The table lists the calculated mean nearest-neighbour distance and work function of 13 films with (001) faces that contain germanium, obtained with PBEsol in the unnamed plane-wave code.

```
crystal          crystal structure                     film  mean nearest-neighbour distance (Å)  work function (eV)
HfCo4Ge6(001)                I-42m                   12.8 Å                                2.337               4.975
Pa3Ge2C4(001)                    –   9 Å, Ge at the surface                                1.985               4.858
Pt2SiGe(001)                     –  11 Å, Si at the surface                                2.414               4.691
RhGe(001)                    P2_13                    9.7 Å                                2.476               4.593
NiPdSiGe(001)               P2_1/m                   18.0 Å                                2.344               4.575
W2MoSiGe5(001)                  C2                    6.7 Å                                2.555               4.501
FeGe(001)                    P2_13                    9.2 Å                                2.357               4.473
Pt4SiGe2Sn(001)                  –  11 Å, Sn at the surface                                2.464               4.366
Th3Hf2Ge10(001)                  –  10 Å, Hf at the surface                                2.698               4.253
Th3Zr2Ge10(001)                  –  10 Å, Zr at the surface                                2.695               4.184
Th3Sc2Ge10(001)                  –  10 Å, Sc at the surface                                2.686               3.894
ThGe2(001)                    Cmcm                    4.0 Å                                2.668               3.775
LaTiGe2(001)                  Cmcm                    6.2 Å                                2.707               3.506
```

Where the work function is larger, the mean nearest-neighbour distance is mostly smaller. One exception is RhGe(001), whose work function (4.593 eV) is larger than that of FeGe(001) (4.473 eV) while its mean nearest-neighbour distance (2.476 Å) is larger than that of FeGe(001) (2.357 Å). Likewise, Th3Hf2Ge10(001) has a larger work function than ThGe2(001) (4.253 eV vs. 3.775 eV) but a larger mean nearest-neighbour distance (2.698 Å vs. 2.668 Å). The mean nearest-neighbour distance is largest for LaTiGe2(001) (2.707 Å) and smallest for Pa3Ge2C4(001) (1.985 Å).